Formation energy and bulk modulus for a set of crystals that contain aluminium

Below are calculated values of the formation energy and bulk modulus for 10 crystals that contain aluminium. The method is PBE, and the program is GPAW 26.7.0. The mean atomic mass is not a result of the calculations. It follows from the formula.

| crystal | mean atomic mass (u) | formation energy (eV/atom) | bulk modulus (GPa) |
|---|---|---|---|
| Al2CS (R3m) | 25 | -0.47 | 89.4 |
| Al4AsP3 (Pm-3m) | 34 | -0.30 | 96.3 |
| NbAlC2 (P6_3mc) | 36 | 0.04 | 159.0 |
| Al6As5P (P31m) | 47 | -0.50 | 69.8 |
| Al2SbAs (Cm) | 63 | -0.31 | 56.8 |
| AlBBiAs (P3m1) | 80 | 0.19 | 66.1 |
| Al2InSb2As (P3m1) | 81 | -0.18 | 48.5 |
| AlIn3As4 (P-43m) | 84 | -0.30 | 49.1 |
| AlTlAsP (Pmm2) | 84 | -0.18 | 54.8 |
| Al4BiSb3 (P-4m2) | 85 | -0.11 | 46.1 |

- At the top of the range in bulk modulus stands NbAlC2, with 159.0 GPa. At the bottom stands Al4BiSb3, with 46.1 GPa.
- In most cases, a higher bulk modulus goes with a lower mean atomic mass.
- The tendency fails for NbAlC2 and Al2CS. Of the two, NbAlC2 has the higher bulk modulus, with 159.0 GPa against 89.4 GPa. But the mean atomic mass of NbAlC2 is higher: 36 u against 25 u.
- The bulk modulus averages 63.1 GPa over the 7 crystals that contain arsenic. Over the rest it averages 98.2 GPa.